### Crystals of space group P-1 compared by volume per atom and formation energy

We calculated the volume per atom and formation energy of 13 crystals of space group P-1 with PET-MAD-S 1.6+D3(BJ), running the calculations in UPET. The table gathers the results.

```
crystal           volume per atom (Å³)  formation energy (eV/atom)
H6C13S4                           12.8                       0.090
YScN2                             12.9                      −2.123
SnAs2H22C16Br6F2                  13.7                      −0.277
HgH4C3NCl2                        13.8                      −0.300
H6Se4C13                          13.9                       0.206
RuP3                              15.1                      −0.631
HgH4C3I2N                         17.7                      −0.223
Re3S4Cl                           20.3                      −0.771
Re3Se4Cl                          22.1                      −0.576
P2S3                              22.8                      −0.250
As2S3                             24.7                      −0.242
ZrHf3Se8                          25.2                      −1.555
Hg4Se3S                           26.7                      −0.247
```

The highest formation energy belongs to H6Se4C13 (0.206 eV/atom), the lowest to YScN2 (−2.123 eV/atom). For volume per atom and formation energy, this table shows no clear relation. For H6C13S4, the volume per atom is 12.8 Å³ and the formation energy is 0.090 eV/atom. For YScN2, the volume per atom is 12.9 Å³, close to that of H6C13S4, but the formation energy is −2.123 eV/atom.